**Calculated Debye temperature, longitudinal speed of sound, Young's modulus and density for crystals that contain antimony**

Recorded below are the Debye temperature, longitudinal speed of sound, Young's modulus and density of 11 crystals that contain antimony. Every value was calculated with PET-OMAD-S using UPET.

```
crystal	structure	elastic Debye temperature (K)	longitudinal speed of sound (km/s)	Young's modulus (GPa)	density (g/cm³)
Al2BSb2As	P3m1	319	4.938	88.0	4.582
Zn2Sn2SbP3	C2	286	4.552	80.2	5.013
Li2CuSb	P6_3/mmc	317	4.237	72.4	4.684
LaAuBiSb	Pmm2	177	3.096	69.6	10.599
Sn4Sb3As	Pm-3m	216	3.645	69.5	7.030
Al5InSb5As	Cm	262	4.375	67.2	4.486
AlIn2Sb2P	I-4m2	239	4.090	63.6	4.989
In5SbAs4	Imm2	220	3.799	60.8	5.616
AlGa2In2Sb5	R3m	218	3.712	58.7	5.375
Ga2InSb3	I-4m2	214	3.662	58.7	5.626
Ba4BiSb	I4mm	147	2.684	34.8	5.772
```

The density ranges from 4.486 g/cm³ for Al5InSb5As to 10.599 g/cm³ for LaAuBiSb. The longitudinal speed of sound and the density broadly run against each other: crystals whose longitudinal speed of sound is higher mostly have a lower density. Zn2Sn2SbP3 and Li2CuSb do not fit the pattern. With 4.552 km/s, Zn2Sn2SbP3 has a higher longitudinal speed of sound than Li2CuSb with 4.237 km/s, yet the density of Zn2Sn2SbP3 (5.013 g/cm³) is higher than that of Li2CuSb (4.684 g/cm³).